Using GPAW 26.7.0 with HSE06@PBE, we obtained the electron affinity, ionisation energy and minimum direct gap of 16 films that contain chlorine, listed below. Before the calculations, the structures were relaxed using PBEsol.

\begin{tabular}{lrrrrr}
\hline
crystal & crystal structure & film & electron affinity (eV) & ionisation energy (eV) & minimum direct gap (eV) \\
\hline
CsRbCl2(110) & P4/mmm & 6.7 Å & 0.95 & 6.73 & 5.8 \\
RbKCl2(110) & – & 9 Å, Rb at the surface & 1.04 & 6.65 & 5.6 \\
RbK5Cl6(010) & C2/m & 13.4 Å & 1.22 & 6.87 & 5.7 \\
CsTlICl(110) & P4mm & 6.8 Å & 1.32 & 5.32 & 4.0 \\
Li2HCl(10-10) & R-3m & 5.8 Å & 1.37 & 6.32 & 4.9 \\
Na5Br2Cl3(100) & C2/m & 9.1 Å & 1.75 & 7.30 & 5.6 \\
Li3AgPCl(11-20) & R3m & 3.5 Å & 1.85 & 3.87 & 2.3 \\
KNaCl2(110) & – & 9 Å, Na at the surface & 1.92 & 7.37 & 5.4 \\
SrCl2(010) & Pnnm & 6.6 Å & 2.11 & 8.57 & 6.5 \\
Na3Li3I2Cl4(110) & P2/m & 10.4 Å & 2.24 & 6.45 & 4.2 \\
NaAgBrCl(11-20) & R3m & 6.1 Å & 2.47 & 6.34 & 3.9 \\
Na2CdCl4(010) & Pbam & 17.7 Å & 2.93 & 8.14 & 5.3 \\
Mg3H2Cl4(100) & I4/mmm & 14.6 Å & 3.05 & 8.27 & 5.2 \\
NaAgCl2(110) & P4/mmm & 8.3 Å & 3.17 & 6.18 & 4.6 \\
Na3Ag2Cl5(001) & – & 14 Å, Ag at the surface & 3.70 & 6.90 & 4.6 \\
LiInAsCl(11-20) & R3m & 6.3 Å & 3.74 & 5.52 & 1.8 \\
\hline
\end{tabular}

The ionisation energy and the minimum direct gap broadly rise together: where the ionisation energy is higher, the minimum direct gap is mostly larger. The trend does not hold for Mg3H2Cl4(100) and CsRbCl2(110). Although Mg3H2Cl4(100) has the higher ionisation energy (8.27 eV versus 6.73 eV), its minimum direct gap of 5.2 eV is smaller than the 5.8 eV of CsRbCl2(110). On average, the minimum direct gap is 3.3 eV for the 4 crystals that contain lithium and 5.2 eV for the others. At the two ends of the minimum direct gap range sit SrCl2(010), with 6.5 eV, and LiInAsCl(11-20), with 1.8 eV.